Calculated maximum atomic spin moments for crystals that contain oxygen

Here are 14 crystals that contain oxygen with their maximum atomic spin moments. These values come from r2SCAN calculations run in VASP 6.6.1. The crystal structures were relaxed beforehand with PBE+U, not with the method used for these values. The mean atomic mass column needs no calculation at all, since the formula fixes it.

| crystal | structure | mean atomic mass (u) | max. spin moment of an atom (μB) |
|---|---|---|---|
| SrV4O11 | R-3m | 29.21 | 0.0 |
| CsNiSO4 | Pnma | 41.09 | 1.0 |
| NbNiCuO4 | P4_122 | 39.88 | 1.7 |
| K3Nb3Ni2O12 | P31m | 35.27 | 1.7 |
| Rb2Cr2Sb2O7 | C2/m | 48.50 | 2.7 |
| Ba2VCrO6 | Fm-3m | 47.36 | 2.7 |
| MnNiCuO4 | Cmcm | 34.45 | 2.7 |
| Cr2Pb3O7 | Cmc2_1 | 69.80 | 2.8 |
| Cr3Cu2SbO8 | R-3m | 38.06 | 2.9 |
| CsMnSnO4 | Pna2_1 | 52.94 | 3.6 |
| Li2Mn3AlO8 | P2/c | 23.83 | 3.8 |
| Mn3RhO6 | P2_1/c | 36.37 | 4.0 |
| NaTiFeO4 | Pnma | 27.24 | 4.1 |
| Mn2BiAsO6 | Cmc2_1 | 48.98 | 4.5 |

In this set, Mn2BiAsO6 has the largest maximum atomic spin moment, 4.5 μB, and SrV4O11 the smallest, 0.0 μB. There is no clear trend linking mean atomic mass and maximum atomic spin moment among the entries here. The mean maximum atomic spin moment is 3.7 μB for the 5 crystals that contain manganese and 2.2 μB for all the others. Bear in mind that some of these crystals exist only on paper, and calculations of this kind cannot tell whether all of them can be made.